# Crystals that contain antimony, mean nearest-neighbour distance, formation energy and minimum direct gap

Data: mean nearest-neighbour distance, formation energy and minimum direct gap of 9 crystals that contain antimony, each value calculated in the unnamed plane-wave code with r2SCAN+rVV10.

<table>
<tr><th>crystal</th><th>mean nearest-neighbour distance (Å)</th><th>formation energy (eV/atom)</th><th>minimum direct gap (eV)</th></tr>
<tr><td>ScGe2SbS5 (P3m1)</td><td>2.616</td><td>−0.8024</td><td>0.90</td></tr>
<tr><td>ZrTiCo2Sb2 (P-4m2)</td><td>2.567</td><td>−0.7178</td><td>1.27</td></tr>
<tr><td>ScGe2SbSe5 (P3m1)</td><td>2.729</td><td>−0.6803</td><td>0.75</td></tr>
<tr><td>ScGe2SbTe5 (P3m1)</td><td>2.918</td><td>−0.4379</td><td>0.40</td></tr>
<tr><td>Al2GaSbAs2 (P3m1)</td><td>2.485</td><td>−0.3968</td><td>0.31</td></tr>
<tr><td>Bi5SbTe7Se2 (P3m1)</td><td>3.045</td><td>−0.2803</td><td>0.21</td></tr>
<tr><td>GeSb2S4 (R3m)</td><td>2.640</td><td>−0.2731</td><td>0.24</td></tr>
<tr><td>SnBiSbTe4 (R-3m)</td><td>3.075</td><td>−0.2261</td><td>0.54</td></tr>
<tr><td>CdSb4Te7 (P-3m1)</td><td>3.015</td><td>−0.1807</td><td>0.32</td></tr>
</table>

In most cases, a crystal whose minimum direct gap is larger has a lower formation energy. SnBiSbTe4 and Al2GaSbAs2 run against this tendency. SnBiSbTe4 has the larger minimum direct gap, 0.54 eV against 0.31 eV, but its formation energy, −0.2261 eV/atom, is higher than the −0.3968 eV/atom of Al2GaSbAs2. For the 3 crystals that contain scandium, the formation energy averages −0.6402 eV/atom, compared with −0.3458 eV/atom for all others.